### Change in volume per atom and distance to the site's neighbours of chlorine-doped crystals that contain selenium

The table below gives change in volume per atom and distance to the site's neighbours for 11 chlorine-doped crystals that contain selenium, all calculated with PBE+D3(BJ) using VASP 6.6.1.

```
crystal      crystal structure                                                                defect  change in volume (%)  mean distance to neighbours (Å)
BiSb3Te4Se2                 P1                                            Cl-doped, cell of 30 atoms                   0.8                             2.97
Sb4Te5Se                  P2/m                                            Cl-doped, cell of 40 atoms                   0.7                             3.14
PtSe2                CdI2 type    Cl-doped, −2% biaxial strain in the (0001) plane, cell of 27 atoms                   0.7                             2.58
Sn4Se7S                   P3m1                                            Cl-doped, cell of 36 atoms                   0.5                             2.81
Hf2TeSe2S                 P3m1  Cl-doped, +1.2% biaxial strain in the (0001) plane, cell of 24 atoms                   0.3                             2.70
Hf2Sn2Se5S3                 Pm                                            Cl-doped, cell of 24 atoms                   0.1                             2.75
GaIn3Se4                  P3m1                                            Cl-doped, cell of 32 atoms                  -0.1                             2.74
ZrSeS                     P3m1                                            Cl-doped, cell of 27 atoms                  -0.5                             2.70
HfSeS                    P-6m2                                            Cl-doped, cell of 24 atoms                  -0.6                             2.66
TaMoSe2S2                 P3m1  Cl-doped, −1.5% biaxial strain in the (0001) plane, cell of 24 atoms                  -1.2                             2.47
TaWSe4                   P-6m2  Cl-doped, +0.5% biaxial strain in the (0001) plane, cell of 24 atoms                  -1.4                             2.49
```

Of all entries, Cl-doped Sb4Te5Se has the largest distance to the site's neighbours, at 3.14 Å, and Cl-doped TaMoSe2S2 has the smallest, at 2.47 Å. As a rule, the larger the change in volume per atom, the larger the distance to the site's neighbours, although the trend is not strict.

Cl-doped PtSe2 does not fit the trend. Compared with Cl-doped GaIn3Se4, its change in volume per atom is larger (0.7 % against -0.1 %), while its distance to the site's neighbours is smaller (2.58 Å against 2.74 Å). The 3 crystals that contain tellurium have a mean distance to the site's neighbours of 2.94 Å. The others average 2.65 Å.